### Results for mercury-doped crystals: change in volume per atom and distance to the site's neighbours

This table holds calculated change in volume per atom and distance to the site's neighbours for 9 mercury-doped crystals. The calculations were done in the unnamed code at the r2SCAN+D4 level.

```
crystal      crystal structure                      defect  change in volume (%)  mean distance to neighbours (Å)
Ga3InSe4                P2_1/m  Hg-doped, cell of 32 atoms                 -1.01                             2.62
ZnCN2                    I-42d  Hg-doped, cell of 48 atoms                  2.09                             2.27
Li2O              antifluorite  Hg-doped, cell of 48 atoms                  6.56                             2.35
Al4Ga2As3P3               P3m1  Hg-doped, cell of 48 atoms                  0.76                             2.52
LaAlO3                    R-3c  Hg-doped, cell of 70 atoms                  2.98                             2.14
InAgO2                    R-3m  Hg-doped, cell of 28 atoms                  1.21                             2.33
RbAu                 CsCl type  Hg-doped, cell of 32 atoms                  0.70                             3.66
Al2Cu                     Cmcm  Hg-doped, cell of 36 atoms                  1.15                             2.79
AlAgO2                    R-3m  Hg-doped, cell of 28 atoms                  5.48                             2.22
```

No crystal in the table exceeds the change in volume per atom of Hg-doped Li2O, which is 6.56 %, and none falls below that of Hg-doped Ga3InSe4, which is -1.01 %. There is a tendency for the change in volume per atom to be smaller when the distance to the site's neighbours is larger.

One exception is Hg-doped Li2O. Its distance to the site's neighbours is larger than that of Hg-doped ZnCN2 (2.35 Å against 2.27 Å), and still its change in volume per atom, at 6.56 %, is larger than that of Hg-doped ZnCN2, at 2.09 %. The distance to the site's neighbours hardly differs between Hg-doped Li2O (2.35 Å) and Hg-doped InAgO2 (2.33 Å), while the change in volume per atom does: 6.56 % for Hg-doped Li2O, 1.21 % for Hg-doped InAgO2.